### Calculated formation energy, density and volume per atom of crystals that contain silicon

Calculated with SevenNet-l3i5 in SevenNet 0.13.0, the formation energy, density and volume per atom of 14 crystals that contain silicon are summarized in the following table.

| crystal | structure | formation energy (eV/atom) | density (g/cm³) | volume per atom (Å³) |
|---|---|---|---|---|
| SiCO4 | P321 | -1.624 | 2.518 | 11.44 |
| SiCO4 | Cc | -1.796 | 2.618 | 11.01 |
| Mg2Si2GeO8 | C2/m | -2.429 | 3.601 | 10.83 |
| ZrSiN2F2 | Fdd2 | -1.955 | 4.154 | 12.35 |
| Si5Ge6Sn | C2 | 0.031 | 4.192 | 22.94 |
| ZnSi2O5 | Cmcm | -2.197 | 4.231 | 9.89 |
| VCoNiSi6 | I4mm | -0.379 | 4.502 | 13.82 |
| CoNi2Si6 | I4/mmm | -0.420 | 4.856 | 13.10 |
| VSiSnC | P3m1 | 0.727 | 5.190 | 16.78 |
| SiGe3Sn4 | Cm | 0.049 | 5.220 | 28.66 |
| Ni3PtSi8 | P4/mmm | -0.395 | 5.873 | 14.04 |
| Mo5SiB2 | I4/mcm | -0.444 | 8.606 | 12.77 |
| Pd4SiGe | Pmc2_1 | -0.609 | 9.689 | 15.04 |
| Ir2SiGe | Pmn2_1 | -0.509 | 13.394 | 15.04 |

There is a clear tendency for the formation energy to be higher in crystals whose volume per atom is larger. Exceptions do occur. Pd4SiGe has a larger volume per atom than CoNi2Si6 (15.04 Å³ against 13.10 Å³), yet its formation energy is lower (-0.609 eV/atom against -0.420 eV/atom).

Separating the 3 crystals that contain tin from the rest gives mean volumes per atom of 22.79 Å³ and 12.67 Å³, respectively. SiGe3Sn4 shows the largest volume per atom in the set, 28.66 Å³, and ZnSi2O5 the smallest, 9.89 Å³.